Calculated densities of states near the Fermi level of crystals that contain titanium

LDA calculations in GPAW with local orbitals give the densities of states near the Fermi level shown below for 13 crystals that contain titanium. The geometries come from an earlier r2SCAN+D3(BJ) relaxation. Only the mean atomic mass is not a calculated quantity, as it is set by the formula.

| crystal | structure | DOS within 0.2 eV of the Fermi level (states/eV per atom) | mean atomic mass (u) |
|---|---|---|---|
| HfTiSe2S2 | P2/m | 0.156 | 75 |
| Hf2TiSe6 | C2/m | 0.161 | 98 |
| Zr2TiSe6 | C2/m | 0.177 | 78 |
| TiPtTe2Se2 | Pm | 0.235 | 109 |
| TiWSe2S2 | P3m1 | 0.287 | 76 |
| TiSiP2I2 | Pm | 0.303 | 65 |
| TiSnSe3S | Pm | 0.319 | 73 |
| TiSe2 | CdI2 type | 0.338 | 69 |
| TiSe2 | P6_3mc | 0.350 | 69 |
| TiClO | Pmmn | 0.527 | 33 |
| TiTe2 | P6_3/mmc | 0.607 | 101 |
| TiPtTe4 | P2/m | 0.620 | 126 |
| TiTaTe2S2 | P-6m2 | 0.759 | 91 |

The highest density of states near the Fermi level belongs to TiTaTe2S2 (0.759 states/eV per atom), the lowest to HfTiSe2S2 (0.156 states/eV per atom). The mean atomic mass and the density of states near the Fermi level show no clear relation in this table. The 8 crystals that contain selenium have a mean density of states near the Fermi level of 0.253 states/eV per atom, the others one of 0.563 states/eV per atom.